**Computed degrees of spin polarisation near the Fermi level for crystals of two elements**

Using Quantum ESPRESSO with PBEsol, I obtained the degrees of spin polarisation near the Fermi level of 8 crystals of two elements, listed in the table below. The column with the mean atomic mass is determined by the formula of each crystal rather than by the calculations.

```
crystal    structure  mean atomic mass (u)  degree of spin polarisation (%)
Mn3B4           Immm                  29.7                             18.1
Ni6Pt           C2/m                  78.2                             77.1
Co7Rh           C2/m                  64.4                             65.9
FeW3           Fm-3m                 151.8                             21.5
Ni3Cu4        I4/mmm                  61.5                             41.5
Fe2Pd         I4/mmm                  72.7                             59.3
CoNi           Fd-3m                  58.8                             74.2
ZrMn2    cubic Laves                  67.0                             37.1
```

Within this set, the degree of spin polarisation near the Fermi level and the mean atomic mass vary without any evident connection. I find a mean degree of spin polarisation near the Fermi level of 64.3 % for the 3 crystals that contain nickel, and 40.4 % for the rest.